Each row is one of 18 crystals that contain zirconium, and the columns give its formation energy, mean nearest-neighbour distance and density as calculated with r2SCAN using VASP 6.6.1. Some of these crystals exist only on paper, and calculations like these do not show which of them can be made.

| crystal | structure | formation energy (eV/atom) | mean nearest-neighbour distance (Å) | density (g/cm³) |
|---|---|---|---|---|
| SrLiZrNbO6 | F-43m | -3.145 | 2.163 | 4.689 |
| Zr8Te3SeN8 | Imm2 | -1.746 | 2.336 | 6.592 |
| SrZrO3 | Pnma | -3.645 | 2.187 | 5.408 |
| ZrTa3Si3Ge | Pm | -0.457 | 2.530 | 10.257 |
| ZrTl | P4/nmm | 0.021 | 3.035 | 10.309 |
| ZrPt2Si3 | Pmc2_1 | -0.687 | 2.448 | 9.605 |
| ZrSn2Pb3O9 | Cmmm | -1.972 | 2.179 | 8.720 |
| ZrSiO4 | Cmmm | -3.120 | 1.848 | 4.925 |
| ZrNbPb2O6 | P4/mmm | -2.449 | 2.210 | 8.296 |
| ZrHfCd2O6 | Fm-3m | -2.486 | 2.203 | 7.213 |
| Zr3Ta3NiGe2 | P-62m | -0.350 | 2.684 | 10.512 |
| ZrW2N3 | P-3m1 | -0.535 | 2.172 | 12.888 |
| Zr3V2N5 | Immm | -1.672 | 2.211 | 6.614 |
| Sc4ZrHfO10 | Amm2 | -3.864 | 2.043 | 4.683 |
| Zr2TiNbSi4 | Pm | -0.818 | 2.542 | 5.530 |
| Zr2CN | P-3m1 | -1.554 | 2.303 | 6.869 |
| ZrHfSn2O8 | P2 | -2.842 | 2.035 | 7.262 |
| ZrHfSi4 | C2/m | -0.607 | 2.557 | 6.421 |

Compare the mean nearest-neighbour distance and formation energy columns: a larger mean nearest-neighbour distance tends to go with a higher formation energy. An exception is Zr8Te3SeN8: its mean nearest-neighbour distance is larger than that of ZrW2N3 (2.336 Å against 2.172 Å), yet its formation energy is lower (-1.746 eV/atom against -0.535 eV/atom). Take one more pair, SrZrO3 and ZrHfSn2O8. The mean nearest-neighbour distance is 2.187 Å for SrZrO3 and 2.035 Å for ZrHfSn2O8, so SrZrO3 has the larger mean nearest-neighbour distance. Still, the formation energy of SrZrO3 (-3.645 eV/atom) is lower than that of ZrHfSn2O8 (-2.842 eV/atom). The 8 crystals that contain oxygen have a mean formation energy of -2.940 eV/atom, the others one of -0.841 eV/atom. The formation energy ranges from -3.864 eV/atom for Sc4ZrHfO10 up to 0.021 eV/atom for ZrTl. A similar mean nearest-neighbour distance does not mean a similar formation energy. SrZrO3 and Zr3V2N5 have a mean nearest-neighbour distance of 2.187 Å and 2.211 Å, but a formation energy of -3.645 eV/atom and -1.672 eV/atom.